For 9 crystals of space group Cm, the mean nearest-neighbour distance, density and formation energy were calculated with LDA in CP2K 2026.2. The results follow. Mean atomic mass is determined by the formula and was not calculated.

| crystal | mean nearest-neighbour distance (Å) | density (g/cm³) | formation energy (eV/atom) | mean atomic mass (u) |
|---|---|---|---|---|
| Sb2As2Te5Se | 2.727 | 6.470 | -0.030 | 111.03 |
| ScSb3Te5Se | 2.824 | 6.310 | -0.353 | 112.72 |
| Ga5BiSb4 | 2.628 | 6.110 | -0.108 | 104.46 |
| AlGa3Sb2N2 | 2.098 | 5.845 | -0.250 | 63.46 |
| Al2GaInO6 | 1.840 | 5.251 | -2.596 | 33.45 |
| AlIn3SbAsP2 | 2.491 | 4.990 | -0.221 | 78.76 |
| AlInB2N4 | 1.603 | 4.623 | -0.863 | 27.43 |
| Mg4I5Br3 | 2.787 | 4.458 | -1.542 | 80.95 |
| Ti2SeS3 | 2.407 | 4.115 | -1.307 | 45.15 |

A higher density generally goes with a higher formation energy. ScSb3Te5Se and AlIn3SbAsP2 depart from this. ScSb3Te5Se has the higher density (6.310 g/cm³ against 4.990 g/cm³), yet its formation energy is lower (-0.353 eV/atom against -0.221 eV/atom).

A further exception is Al2GaInO6, which has a higher density than AlInB2N4 (5.251 g/cm³ against 4.623 g/cm³), yet its formation energy is lower: -2.596 eV/atom against -0.863 eV/atom. Dividing the table by whether the crystals contain antimony gives 5 crystals with a mean formation energy of -0.192 eV/atom and a remainder with a mean of -1.577 eV/atom. Some of these crystals exist only on paper. Calculations of this kind do not show which of them can be made.